A computational survey of formation energy and mean nearest-neighbour distance in crystals of space group P3m1

This table collects PET-OMAD-S results for the formation energy and mean nearest-neighbour distance of 13 crystals of space group P3m1. I performed the calculations with UPET 0.3.1.

| crystal | formation energy (eV/atom) | mean nearest-neighbour distance (Å) |
|---|---|---|
| ScGa2InN4 | −0.6840 | 2.000 |
| TiTa2MoC2 | −0.5791 | 2.140 |
| Ru2SiGe | −0.5063 | 2.528 |
| Al6Sb2P3N | −0.2939 | 2.315 |
| TaNbSi | −0.0528 | 2.518 |
| GaBSbN | 0.0302 | 1.851 |
| GaBSbN3 | 0.0544 | 1.800 |
| GaInSbN | 0.1030 | 2.185 |
| Si2Ge4SnPb | 0.1685 | 2.483 |
| Si3Sn2Pb3 | 0.2208 | 2.698 |
| Si5Pb | 0.2322 | 2.394 |
| Si3GeSn2C4 | 0.4397 | 2.016 |
| Si7Sn3C2 | 0.7746 | 2.255 |

At the upper end of the formation energy values lies Si7Sn3C2 with 0.7746 eV/atom. At the lower end lies ScGa2InN4 with −0.6840 eV/atom. No consistent trend links the formation energy to the mean nearest-neighbour distance among these crystals.